**Crystals that contain iron: band gap on the k-point mesh, volume per atom and formation energy**

Calculations with PBE+U in VASP supplied the band gap on the k-point mesh, volume per atom and formation energy shown for the 15 crystals that contain iron in this table. Gaps under 0.1 eV are given as zero.

```
crystal       structure  gap on the k-point mesh (eV)  volume per atom (Å³)  formation energy (eV/atom)
Cd2FeNi3O8         R-3m                           0.0                  11.8                      -1.222
La4Fe2Os4O19       I222                           0.0                  12.9                      -2.379
Fe2Ag14O9           P-3                           0.1                  15.1                      -0.423
Fe2TeO6        P4_2/mnm                           1.8                  11.2                      -1.647
Nb2Fe2O7           Ima2                           2.2                  13.9                      -2.424
GdFe4Bi3O12          Pm                           2.3                  12.2                      -1.961
K3FeAs2O8          C2/c                           2.4                  15.2                      -1.943
CsFeMo2O8         P-3m1                           2.5                  20.0                      -2.096
Ca2FeSi2O7      P-42_1m                           2.8                  13.5                      -3.101
RbFeW2O8          P-3m1                           2.8                  19.0                      -2.086
CaFe2F8            I422                           2.9                  13.6                      -2.919
RbFe2F5            Imma                           3.0                  16.7                      -2.669
Mg2Fe2OF6         Fd-3m                           3.0                  11.8                      -2.832
Rb4MgFe3F12        C222                           3.4                  15.0                      -2.977
Sr2FeF6            Cmce                           3.9                  15.9                      -3.664
```

The formation energy and the band gap on the k-point mesh largely move against each other, and a smaller band gap on the k-point mesh is found mostly among the crystals whose formation energy is higher. Compare K3FeAs2O8 with La4Fe2Os4O19. The former has the higher formation energy, -1.943 eV/atom against -2.379 eV/atom, but its band gap on the k-point mesh is larger, 2.4 eV against 0.0 eV. At -0.423 eV/atom, the formation energy of Fe2Ag14O9 is the highest listed, whereas that of Sr2FeF6, at -3.664 eV/atom, is the lowest. The 5 crystals that contain fluorine have a mean formation energy of -3.012 eV/atom, while the remaining ones average -1.928 eV/atom.